## Distance to the site's neighbours and change in volume per atom for point defects in crystals that contain bismuth

Calculated values (PBE+D3(BJ), Quantum ESPRESSO) of the distance to the site's neighbours and change in volume per atom are tabulated for 13 point defects in crystals that contain bismuth.

```
crystal    crystal structure                                          defect  mean distance to neighbours (Å)  change in volume (%)
Bi4Se3                  R-3m                      Pb-doped, cell of 28 atoms                           3.0441                 0.097
Bi4SeS                 P-3m1                      Te-doped, cell of 36 atoms                           3.1123                 1.624
BiSb3Te6                 R3m                                         5.56% P                           2.6551                -2.100
Bi2Te2Se                R-3m  25% Sb, −1% biaxial strain in the (0001) plane                           3.1214                -0.185
Bi4Te3                  R-3m                                         16.7% P                           2.9400                -5.151
Bi3Te2S                P-3m1                                         16.7% B                           2.4777                -1.148
BiI                     C2/m                      Te-doped, cell of 24 atoms                           2.9582                -1.679
In2BiF                P4/nmm                                          25% Se                           2.9107                -0.897
BiTe                   P-3m1                      Sn-doped, cell of 36 atoms                           2.9916                -0.461
Bi2Te3                  R-3m                                        12.5% Pb                           3.1867                -0.485
BiSbTe2Se                R3m                                          25% As                           2.9770                -1.783
BiSbTe3                 R-3m                                         16.7% P                           2.7349                -7.738
BiSb5Te6                P3m1                                          20% Ge                           2.7421                -2.331
```

The distance to the site's neighbours ranges from 2.4777 Å for Bi3Te2S with 16.7% B to 3.1867 Å for Bi2Te3 with 12.5% Pb. As a rule, the distance to the site's neighbours rises with the change in volume per atom in this table. Against the tendency, the distance to the site's neighbours of Bi3Te2S with 16.7% B is smaller than that of Bi4Te3 with 16.7% P (2.4777 Å against 2.9400 Å), although Bi3Te2S with 16.7% B has the larger change in volume per atom (-1.148 % against -5.151 %).